Computed surface energy and ionisation energy of films with (010) faces

The following table gives calculated surface energy and ionisation energy for 7 films with (010) faces. The calculations used r2SCAN as implemented in VASP.

| crystal | crystal structure | film | surface energy (J/m²) | ionisation energy (eV) |
|---|---|---|---|---|
| HfTiS4(010) | Cmmm | 12.6 Å | 0.4 | 6.383 |
| NbVO5(010) | Cm | 9.2 Å | 0.7 | 7.013 |
| Nb2O5(010) | Pmmn | 6.4 Å | 0.8 | 6.084 |
| SiO2(010) | Cc | 13.1 Å | 2.0 | 6.624 |
| Mg3ZnCd2Te6(010) | Cm | 20.4 Å | 0.3 | 5.757 |
| BaSnS2(010) | P2_1/c | 18.1 Å | 0.2 | 4.026 |
| MgHf2O5(010) | Cmcm | 10.3 Å | 1.9 | 7.397 |

The surface energy is highest for SiO2(010), with 2.0 J/m², and lowest for BaSnS2(010), with 0.2 J/m². In most pairs of crystals, the one whose surface energy is higher also has the higher ionisation energy. One departure from the trend concerns Nb2O5(010) and HfTiS4(010). The surface energy is 0.8 J/m² for Nb2O5(010) and 0.4 J/m² for HfTiS4(010), while the ionisation energy is 6.084 eV and 6.383 eV respectively, so the ionisation energy of Nb2O5(010) is lower. The 4 crystals that contain oxygen have a mean surface energy of 1.4 J/m². For the others, the mean is 0.3 J/m².